Numerical experiment: c-axis product of resistivity and mean free path and volume per atom of crystals of space group P4/mmm

The table lists the c-axis product of resistivity and mean free path and volume per atom of 8 crystals of space group P4/mmm, all calculated with r2SCAN in the unnamed plane-wave code.

```
crystal  c-axis product of resistivity and mean free path (×10⁻¹⁶ Ω m²)  volume per atom (Å³)
ZrVC2                                                               7.5                 11.10
ZrTaC2                                                              9.3                 11.97
HfMoSi4                                                            29.8                 14.58
La2CuPd                                                            12.7                 24.47
InCuSn2                                                             8.9                 22.67
ZrNbC2                                                              9.3                 12.09
CoNiSi2                                                            11.6                 10.58
In2Cu                                                               8.4                 21.10
```

Ordering the crystals by c-axis product of resistivity and mean free path does not bring the volume per atom into any recognisable order. The c-axis product of resistivity and mean free path ranges from 7.5 ×10⁻¹⁶ Ω m² for ZrVC2 to 29.8 ×10⁻¹⁶ Ω m² for HfMoSi4.